# Listing of mean nearest-neighbour distance, density, maximum atomic spin moment and formation energy for crystals of space group P6/mmm

The table lists mean nearest-neighbour distance, density, maximum atomic spin moment and formation energy for 8 crystals of space group P6/mmm, calculated with PBE in GPAW 26.7.0.

| crystal | mean nearest-neighbour distance (Å) | density (g/cm³) | max. spin moment of an atom (μB) | formation energy (eV/atom) |
|---|---|---|---|---|
| LuMn6Ge2Sn4 | 2.639 | 8.8 | 2.1 | -0.209 |
| YMn6Ge2Sn4 | 2.652 | 8.0 | 2.2 | -0.225 |
| Zn4FeCu | 2.505 | 7.8 | 2.4 | 0.053 |
| YNi5 | 2.495 | 7.8 | 0.4 | -0.332 |
| CoCu2Ag | 2.523 | 7.5 | 1.7 | 0.535 |
| HfFe6Si6 | 2.421 | 7.0 | 1.3 | -0.471 |
| CaNi5 | 2.500 | 6.7 | 0.5 | -0.106 |
| ZrFe6Si6 | 2.423 | 6.1 | 1.3 | -0.490 |

Crystals with a higher density tend to have a larger mean nearest-neighbour distance as well. Compare YNi5 with CoCu2Ag: the density of YNi5 is higher at 7.8 g/cm³ (against 7.5 g/cm³), but its mean nearest-neighbour distance of 2.495 Å is smaller than the 2.523 Å of CoCu2Ag. Averaged over the 3 crystals that contain iron, the density is 7.0 g/cm³. The others average 7.8 g/cm³. The density ranges from 6.1 g/cm³ for ZrFe6Si6 to 8.8 g/cm³ for LuMn6Ge2Sn4.